## Minimum direct gap, effective hole mass and Young's modulus for crystals of three elements

This table holds calculated minimum direct gap, effective hole mass and Young's modulus of 13 crystals of three elements. Method: LDA, program: CP2K.

```
crystal,structure,minimum direct gap (eV),hole mass (mₑ),Young's modulus (GPa)
In2SeS,P-3m1,0.5,0.14,41.71
Al3GaSb4,P-43m,0.7,0.15,82.51
Al4Sb3As,R3m,0.5,0.22,85.82
Al4As3P,P3m1,1.8,0.32,108.71
AlBP2,R3m,1.6,0.34,186.04
Sc2InN3,P-3m1,2.0,0.39,326.40
Bi2SeO2,I4/mmm,1.4,0.43,93.37
SiPbC2,P3m1,1.7,0.43,279.86
Al2AsP,Pmn2_1,1.3,0.45,116.11
In2PBr,R3m,1.2,0.58,26.57
Ca3ZnO4,R-3m,3.5,0.84,156.21
BiClO,P4/nmm,2.7,1.05,91.07
PNO,I2_12_12_1,5.6,1.85,121.18
```

- The minimum direct gap and the Young's modulus tend to rise together: a larger minimum direct gap mostly comes with a higher Young's modulus.
- Compare BiClO and AlBP2: the minimum direct gap is larger for BiClO (2.7 eV, against 1.6 eV), but the Young's modulus is lower (91.07 GPa, against 186.04 GPa).
- The highest Young's modulus belongs to Sc2InN3 (326.40 GPa), the lowest to In2PBr (26.57 GPa).